This table lists the elastic constants C12 of 18 crystals that contain zirconium, calculated with MACE-MPA-0 in MACE. The mean atomic mass isn't a calculated result. It follows directly from the formula.

| crystal | structure | C12 (GPa) | mean atomic mass (u) |
|---|---|---|---|
| ZrSi5N8 | R-3m | 141.4 | 24.55 |
| SrCaZr2O6 | P4/mmm | 80.9 | 40.61 |
| ZrTiC2 | P4/mmm | 144.2 | 40.78 |
| Zr2TiVN4 | P4mm | 186.8 | 42.16 |
| ZrAlN | P31m | 133.4 | 44.07 |
| NaNdZr2O6 | Fm-3m | 82.7 | 44.57 |
| Zr4HfO10 | I4/m | 152.5 | 46.89 |
| Zr3HfS8 | P4/mmm | 118.7 | 59.05 |
| Zr2TiN | P6_3/mmc | 80.1 | 61.08 |
| Zr2VN | P6_3/mmc | 223.7 | 61.85 |
| Zr2HfN3 | P-3m1 | 163.6 | 67.16 |
| ZrHfNbN3 | I4mm | 259.4 | 67.44 |
| ZrHfC2 | P4/mmm | 152.4 | 73.43 |
| YZr2Ti | P3m1 | 60.5 | 79.81 |
| Zr4CoCu | I422 | 116.7 | 81.23 |
| ZrSe2 | fluorite | 63.0 | 83.06 |
| ZrTaZnPd | P4mm | 161.3 | 110.99 |
| ZrOs | CsCl type | 162.1 | 140.73 |

The highest elastic constant C12 in the table belongs to ZrHfNbN3, at 259.4 GPa, and the lowest elastic constant C12 belongs to YZr2Ti, at 60.5 GPa. In this table, the elastic constant C12 and the mean atomic mass don't seem to be related in any clear way. The mean elastic constant C12 is 169.8 GPa across the 7 crystals that contain nitrogen, compared with 117.7 GPa across the others.